## A table of crystals of space group P-6m2 with their degree of spin polarisation near the Fermi level and density

The values in the table were not taken from experiment but calculated with PBEsol in the unnamed plane-wave code: they gave the degree of spin polarisation near the Fermi level and density of 11 crystals of space group P-6m2.

| crystal | degree of spin polarisation (%) | density (g/cm³) |
|---|---|---|
| Fe3Mo3Sn2 | 6.0 | 9.42 |
| Co2Ni2SiGe | 12.6 | 8.57 |
| FeCo2 | 14.8 | 9.29 |
| V3Fe3Sn2 | 22.4 | 8.26 |
| Mn3Fe3Sn2 | 27.7 | 8.97 |
| VIn2CS | 34.6 | 5.81 |
| Mn6GaSn | 46.9 | 8.70 |
| Ti2Co2SiGe | 52.1 | 6.61 |
| In3Co4Au | 65.0 | 9.92 |
| Co2AgAu | 74.8 | 12.54 |
| Y2MnCrO6 | 97.0 | 5.17 |

We found no clear connection between density and degree of spin polarisation near the Fermi level among these crystals.

Calculations of this kind did not show whether all of these crystals can be made, and some of them exist only on paper.